Maximum atomic spin moment and degree of spin polarisation near the Fermi level of crystals of space group P-6m2

The table below lists maximum atomic spin moment and degree of spin polarisation near the Fermi level for 6 crystals of space group P-6m2. These are calculated values, obtained with PBE using ABINIT 10.8.3. The mean atomic mass in the table is not a calculated result. It follows directly from the formula.

```
crystal	mean atomic mass (u)	max. spin moment of an atom (μB)	degree of spin polarisation (%)
YCo4Si	58.79	1.539	63
RuBC	41.30	0.921	15
Co6WMo	79.17	0.407	16
ScCo4Si	51.46	1.459	61
CoBC	27.25	1.574	87
CoNiRu2	79.94	1.127	8
```

Of all the entries, CoBC comes out with the highest degree of spin polarisation near the Fermi level (87 %) and CoNiRu2 with the lowest (8 %). Crystals with a larger maximum atomic spin moment tend to have a higher degree of spin polarisation near the Fermi level as well, though this is a tendency rather than a strict rule. The trend does not hold everywhere. CoNiRu2 has a larger maximum atomic spin moment than Co6WMo (1.127 μB vs. 0.407 μB), and still its degree of spin polarisation near the Fermi level (8 %) is lower than that of Co6WMo (16 %).